This entry records the transverse speed of sound and bulk modulus of 9 crystals of four elements. The values came from PBEsol calculations run in VASP.

| crystal | structure | transverse speed of sound (km/s) | bulk modulus (GPa) |
|---|---|---|---|
| K4AgAuP2 | C2/m | 1.8 | 25.55 |
| BaSrCd4As4 | C2/m | 2.2 | 52.41 |
| Zn3CdSeS3 | P3m1 | 2.4 | 69.20 |
| CrMoCN | P-6m2 | 5.7 | 373.04 |
| Ga2In3AsP4 | Imm2 | 2.8 | 70.08 |
| SrMo2PbO8 | I-4 | 2.3 | 73.35 |
| TaNb2CN2 | P-6m2 | 4.4 | 326.49 |
| Zn2GeSnAs4 | I-4 | 2.5 | 64.02 |
| NaLi3Al4O8 | C2 | 4.2 | 90.62 |

At the top of the range for bulk modulus stood CrMoCN with 373.04 GPa, and at the bottom stood K4AgAuP2 with 25.55 GPa. A higher bulk modulus tended to go with a higher transverse speed of sound in this table. SrMo2PbO8 and Zn2GeSnAs4 were one exception. Although SrMo2PbO8 had the higher bulk modulus (73.35 GPa, against 64.02 GPa for Zn2GeSnAs4), its transverse speed of sound of 2.3 km/s was lower than the 2.5 km/s of Zn2GeSnAs4.